### Computed densities of states near the Fermi level across crystals of space group P-31m

Calculated with PBE in GPAW 26.7.0, the densities of states near the Fermi level of 6 crystals of space group P-31m are collected in the table below. Unlike the other columns, the mean atomic mass is taken from the formula rather than calculated.

```json
[
  {"crystal": "W2C", "mean atomic mass (u)": 126.6, "DOS within 0.2 eV of the Fermi level (states/eV per atom)": 0.59},
  {"crystal": "Ta2C", "mean atomic mass (u)": 124.6, "DOS within 0.2 eV of the Fermi level (states/eV per atom)": 0.37},
  {"crystal": "NiAs2Se6", "mean atomic mass (u)": 75.8, "DOS within 0.2 eV of the Fermi level (states/eV per atom)": 0.80},
  {"crystal": "Mo2C", "mean atomic mass (u)": 68.0, "DOS within 0.2 eV of the Fermi level (states/eV per atom)": 0.69},
  {"crystal": "NiAs2S6", "mean atomic mass (u)": 44.5, "DOS within 0.2 eV of the Fermi level (states/eV per atom)": 0.91},
  {"crystal": "Cr2C", "mean atomic mass (u)": 38.7, "DOS within 0.2 eV of the Fermi level (states/eV per atom)": 0.99}
]
```

As a general tendency, a higher density of states near the Fermi level goes with a lower mean atomic mass in this table. Compare W2C with Ta2C. The density of states near the Fermi level of W2C is higher (0.59 states/eV per atom against 0.37 states/eV per atom), yet its mean atomic mass (126.6 u) is higher than that of Ta2C (124.6 u). At the top of the density of states near the Fermi level range sits Cr2C with 0.99 states/eV per atom. At the bottom is Ta2C with 0.37 states/eV per atom. Each step in Cr2C 0.99 states/eV per atom, Mo2C 0.69 states/eV per atom, W2C 0.59 states/eV per atom swaps one element for a heavier member of the same group, and each step lowers the density of states near the Fermi level.